### Crystals that contain iron: formation energy, maximum atomic spin moment and volume per atom

Listed: 9 crystals that contain iron, with their formation energy, maximum atomic spin moment and volume per atom from PBE+U calculations in VASP 6.6.1. The mean atomic mass follows directly from the formula and was not calculated.

```
crystal,structure,mean atomic mass (u),formation energy (eV/atom),max. spin moment of an atom (μB),volume per atom (Å³)
Cs5KFe2O5,Cm,68.87,-1.430,3.66,26.25
Mg2FeNi3O8,R-3m,29.18,-1.711,4.17,10.60
Li5Fe5Co2O12,C2,25.99,-1.814,4.30,9.38
Ba2YFe3O8,P4/mmm,47.08,-2.572,4.17,13.35
Ta2Fe2O6F,Imma,53.51,-2.553,3.79,11.90
Mn3FeAg2O8,Pmc2_1,40.31,-1.474,4.27,10.95
Li2MnFeO4,C2/c,23.58,-2.058,4.26,9.47
Eu3Fe2O5,C2/m,64.76,-2.438,6.71,14.89
Sr2Tl2FeO6,I4/mmm,66.89,-1.939,4.11,15.13
```

Cs5KFe2O5 has the largest volume per atom in the table, 26.25 Å³, and Li5Fe5Co2O12 the smallest, 9.38 Å³. Crystals with a higher mean atomic mass mostly have a larger volume per atom as well. This does not hold for Li5Fe5Co2O12 and Li2MnFeO4. The mean atomic mass of Li5Fe5Co2O12, 25.99 u, exceeds the 23.58 u of Li2MnFeO4, but the volume per atom of Li5Fe5Co2O12 is smaller: 9.38 Å³ against 9.47 Å³.